Notes on elastic constant C12, mean nearest-neighbour distance, density and Debye temperature of crystals that contain mercury

The table below lists the elastic constant C12, mean nearest-neighbour distance, density and Debye temperature of 18 crystals that contain mercury, which I calculated with Stillinger-Weber in LAMMPS.

| crystal | structure | C12 (GPa) | mean nearest-neighbour distance (Å) | density (g/cm³) | elastic Debye temperature (K) |
|---|---|---|---|---|---|
| Zn2CdHgS4 | P3m1 | 59.5 | 2.3867 | 5.339 | 295.64 |
| Cd3HgS4 | P-43m | 42.7 | 2.5284 | 5.550 | 291.72 |
| ZnHg2S3 | P3m1 | 62.1 | 2.4326 | 6.713 | 236.93 |
| Zn2Hg2TeSe2S | P3m1 | 52.9 | 2.5098 | 6.837 | 213.30 |
| Zn2HgTe2S | P3m1 | 56.4 | 2.5610 | 6.397 | 210.17 |
| ZnHg3Se2S2 | P3m1 | 51.3 | 2.5136 | 7.345 | 206.03 |
| ZnHgSe2 | P3m1 | 47.2 | 2.4970 | 6.963 | 204.43 |
| Zn4Hg4Te5S3 | P3m1 | 50.6 | 2.5513 | 6.881 | 185.79 |
| ZnCd2HgTe4 | P3m1 | 34.8 | 2.7342 | 6.422 | 177.92 |
| Cd4HgTe5 | I-4 | 30.1 | 2.8015 | 6.306 | 177.23 |
| Zn2HgTe3 | I-4m2 | 31.4 | 2.6731 | 6.574 | 176.29 |
| Hg4TeS3 | P3m1 | 47.6 | 2.5635 | 7.908 | 173.76 |
| Hg5Se4S | R3m | 41.9 | 2.6017 | 8.158 | 172.28 |
| Hg5Se4S | I-4m2 | 35.6 | 2.6069 | 8.155 | 172.18 |
| HgZnTe2 | P-4m2 | 30.5 | 2.6894 | 6.997 | 164.31 |
| ZnHg2Te3 | I-4m2 | 29.7 | 2.7251 | 7.389 | 154.61 |
| Hg6Te3SeS2 | P31m | 39.1 | 2.6195 | 8.078 | 153.18 |
| Hg3Te2S | P3m1 | 38.5 | 2.6610 | 8.062 | 151.43 |

ZnHg2S3 has the highest elastic constant C12 in the table, 62.1 GPa, and ZnHg2Te3 has the lowest elastic constant C12, 29.7 GPa. On the whole, the elastic constant C12 is lower where the mean nearest-neighbour distance is larger. I note Zn2HgTe2S against ZnHgSe2 as an exception: the mean nearest-neighbour distance is 2.5610 Å vs. 2.4970 Å, so the mean nearest-neighbour distance of Zn2HgTe2S is larger, while its elastic constant C12, 56.4 GPa, is higher than the 47.2 GPa I get for ZnHgSe2. Taking only the 12 crystals that contain sulfur, I get a mean elastic constant C12 of 48.2 GPa, against 34.0 GPa for all other entries.